Distance to the site's neighbours and maximum gap near the Fermi level in point defects in crystals that contain tin

The table lists the distance to the site's neighbours and maximum gap near the Fermi level of 11 point defects in crystals that contain tin, calculated with PBEsol in VASP.

<table>
<tr><th>crystal</th><th>crystal structure</th><th>defect</th><th>mean distance to neighbours (Å)</th><th>max. gap near the Fermi level (eV)</th></tr>
<tr><td>Sn3Se2S4</td><td>–</td><td>16.7% P, sheet</td><td>2.61</td><td>0.63</td></tr>
<tr><td>SrSnO3</td><td>R-3</td><td>In-doped, cell of 30 atoms</td><td>2.17</td><td>2.63</td></tr>
<tr><td>Ge3Sn3N8</td><td>P-6</td><td>Sb-doped, cell of 28 atoms</td><td>2.03</td><td>0.59</td></tr>
<tr><td>SnSe2O6</td><td>Pa-3</td><td>Al-doped, cell of 36 atoms</td><td>1.89</td><td>3.26</td></tr>
<tr><td>SnSeS</td><td>–</td><td>8.33% Cl, sheet</td><td>2.80</td><td>0.85</td></tr>
<tr><td>Si5SnC6</td><td>Pm</td><td>P-doped, cell of 24 atoms</td><td>1.85</td><td>0.69</td></tr>
<tr><td>SiGe2SnO8</td><td>Imm2</td><td>Sb-doped, cell of 36 atoms</td><td>2.04</td><td>1.09</td></tr>
<tr><td>HfSiGeSnO8</td><td>Imm2</td><td>Sb-doped, cell of 48 atoms</td><td>2.08</td><td>1.47</td></tr>
<tr><td>Hf3Sn3N8</td><td>R-3m</td><td>In-doped, cell of 28 atoms</td><td>2.27</td><td>0.22</td></tr>
<tr><td>Hf2CoAuSn2</td><td>R3m</td><td>Ni-doped, cell of 24 atoms</td><td>2.64</td><td>0.66</td></tr>
<tr><td>BaSnO3</td><td>cubic perovskite</td><td>Pb-doped, cell of 35 atoms</td><td>2.94</td><td>0.80</td></tr>
</table>

The maximum gap near the Fermi level of Al-doped SnSe2O6, 3.26 eV, is the largest maximum gap near the Fermi level in the set. At the other end lies In-doped Hf3Sn3N8, with 0.22 eV. The distance to the site's neighbours shows no systematic dependence on the maximum gap near the Fermi level among these crystals. A mean maximum gap near the Fermi level of 1.85 eV is found for the 5 crystals that contain oxygen, against 0.61 eV for the rest.